## Crystals of space group Pm-3m and their volume per atom, elastic constant C12 and formation energy

This table gives volume per atom, elastic constant C12 and formation energy for 17 crystals of space group Pm-3m. The values are not measured. They were calculated with PBE, using CP2K. The column with the mean atomic mass was not calculated. It is obtained from the formula of each crystal.

```
crystal,volume per atom (Å³),mean atomic mass (u),C12 (GPa),formation energy (eV/atom)
ZrHf3N4,11.66,85,111,-1.87
TaMo3C4,10.67,65,158,-0.10
TaV3C4,9.66,48,130,-0.53
Hf3InN4,12.11,88,118,-1.21
Sc3TlN,17.91,71,53,-1.10
Ti3TlN,15.01,72,136,-0.77
TiGa3N4,10.04,39,150,-0.33
Sc3AlSi,24.60,38,7,-0.16
Sc3AlC,18.31,35,42,-0.64
Hf4C3N,12.25,96,105,-1.34
Ca3GeAs,33.79,54,10,-0.54
Rb4Br3Cl,42.18,77,4,-1.88
YB6,9.83,22,28,-0.41
Ca3GeN,22.90,41,34,-0.72
Al3RhN,12.35,40,149,-0.48
RhRu3N,12.81,84,161,0.29
Sc3AlGe,25.31,47,6,-0.14
```

Of all crystals in the table, RhRu3N has the highest elastic constant C12 and Rb4Br3Cl the lowest. Crystals with a higher elastic constant C12 mostly have a smaller volume per atom. This is a tendency, not a strict rule.

The tendency does not hold for Ti3TlN and YB6. For Ti3TlN, the elastic constant C12 is 136 GPa and the volume per atom is 15.01 Å³. For YB6, they are 28 GPa and 9.83 Å³. So Ti3TlN has the higher elastic constant C12 but the larger volume per atom. Consider the series Sc3AlC 42 GPa, Sc3AlSi 7 GPa, Sc3AlGe 6 GPa. One element is replaced by the next one down the same group, and each time the elastic constant C12 decreases. If we take the 3 crystals that contain germanium, their average elastic constant C12 is 17 GPa. The remaining crystals average 97 GPa.